For each of the 11 point defects in crystals that contain indium below, the change in volume per atom and distance to the site's neighbours were calculated with rev-vdW-DF2, using CP2K.

| crystal | crystal structure | defect | change in volume (%) | mean distance to neighbours (Å) |
|---|---|---|---|---|
| Al3In | I4/mmm | Pb-doped, cell of 32 atoms | 3.7 | 3.20 |
| RbIn6Ag4 | P-6m2 | 12.5% Hg | 1.9 | 3.05 |
| SrAl2InAs | P3m1 | Pb-doped, cell of 30 atoms | 1.9 | 2.93 |
| In4Sb3As | P-43m | 25% Sn | 3.3 | 2.89 |
| InAs | zinc blende | 6.25% Pb | 1.5 | 2.82 |
| InSe | R3m | 25% Pd | -8.1 | 2.74 |
| Al3In2As5 | Imm2 | Sn-doped, cell of 30 atoms | 1.8 | 2.71 |
| Ga2In3Sb5 | Cm | Si-doped, cell of 30 atoms | 0.4 | 2.68 |
| ScInTe3 | Cmc2_1 | As-doped, cell of 30 atoms | -1.6 | 2.66 |
| In4SbP3 | P-43m | Ge-doped, cell of 32 atoms | -1.3 | 2.61 |
| In2CdS4 | Ama2 | Ge-doped, cell of 28 atoms | -0.3 | 2.44 |

The distance to the site's neighbours and the change in volume per atom tend to go up and down together across the table. The tendency does not hold for Ge-doped In2CdS4 and InSe with 25% Pd. Although Ge-doped In2CdS4 has a larger change in volume per atom (-0.3 %, against -8.1 % for InSe with 25% Pd), its distance to the site's neighbours of 2.44 Å is smaller than the 2.74 Å of InSe with 25% Pd.